Listed here are 6 films with (110) faces that contain tin together with their work function and density of states near the Fermi level. The calculations used PBE as implemented in GPAW.

```
crystal           crystal structure                     film  work function (eV)  DOS within 0.2 eV of the Fermi level (states/eV per atom)
Al3Cu5Sn2(110)                    –  10 Å, Sn at the surface                 4.0                                                       0.30
Li2AgSn(110)                Heusler                    6.9 Å                 3.9                                                       0.41
Sn(110)                      I4/mmm                   15.1 Å                 4.0                                                       0.52
Lu3AuHg2Sn3(110)                  –   7 Å, Hg at the surface                 4.2                                                       0.55
CuSnAs2(110)                  I-42d                    4.1 Å                 5.0                                                       0.74
ZnFeNiSn(110)                  P4mm                    4.3 Å                 4.4                                                       0.80
```

Crystals with a higher density of states near the Fermi level mostly have a larger work function as well. Compare Li2AgSn(110) with Al3Cu5Sn2(110). Li2AgSn(110) has the higher density of states near the Fermi level, 0.41 states/eV per atom against 0.30 states/eV per atom, and still its work function of 3.9 eV is smaller than the 4.0 eV of Al3Cu5Sn2(110). At the top of the range in work function stands CuSnAs2(110) with 5.0 eV. At the bottom stands Li2AgSn(110) with 3.9 eV.